Below are the minimum direct gap and mean nearest-neighbour distance of 11 crystals of space group P3m1. These were computed, not measured. We used r2SCAN+rVV10 as run in VASP 6.6.1. The mean atomic mass in the table followed directly from each formula.

```
crystal   minimum direct gap (eV)  mean nearest-neighbour distance (Å)  mean atomic mass (u)
LiAlTe2                     1.561                               2.7497                 72.28
SnSeS                       1.739                               2.6283                 76.58
Hf2Se3S                     1.602                               2.6232                104.33
AlIn3As4                    0.576                               2.5616                 83.89
In3AsP2                     0.648                               2.5613                 80.22
ZrHfS4                      1.880                               2.5516                 66.33
AlIn3P4                     1.562                               2.4734                 61.92
LaLuO3                      4.912                               2.2611                 72.38
AlIn3N4                     0.580                               2.0482                 53.43
YAlO3                       3.799                               1.9558                 32.78
InH2N                       2.240                               1.3882                 32.71
```

We saw a tendency in the table. Where the mean atomic mass was higher, the mean nearest-neighbour distance was mostly larger too. AlIn3As4 went against this. Its mean atomic mass was higher than that of LiAlTe2 (83.89 u against 72.28 u). Yet its mean nearest-neighbour distance was smaller: 2.5616 Å against 2.7497 Å. Likewise, LaLuO3 did not follow the pattern when set against ZrHfS4. Its mean atomic mass was higher: 72.38 u compared with 66.33 u. Its mean nearest-neighbour distance was nevertheless smaller: 2.2611 Å compared with 2.5516 Å. A similar mean atomic mass did not mean a similar mean nearest-neighbour distance. YAlO3 and InH2N had mean atomic mass values of 32.78 u and 32.71 u, but mean nearest-neighbour distance values of 1.9558 Å and 1.3882 Å. Of all the crystals, LiAlTe2 reached the largest mean nearest-neighbour distance: 2.7497 Å. InH2N had the smallest mean nearest-neighbour distance: 1.3882 Å. The series AlIn3N4 2.0482 Å, AlIn3P4 2.4734 Å, AlIn3As4 2.5616 Å replaced one element by the next in its group. Each step raised the mean nearest-neighbour distance.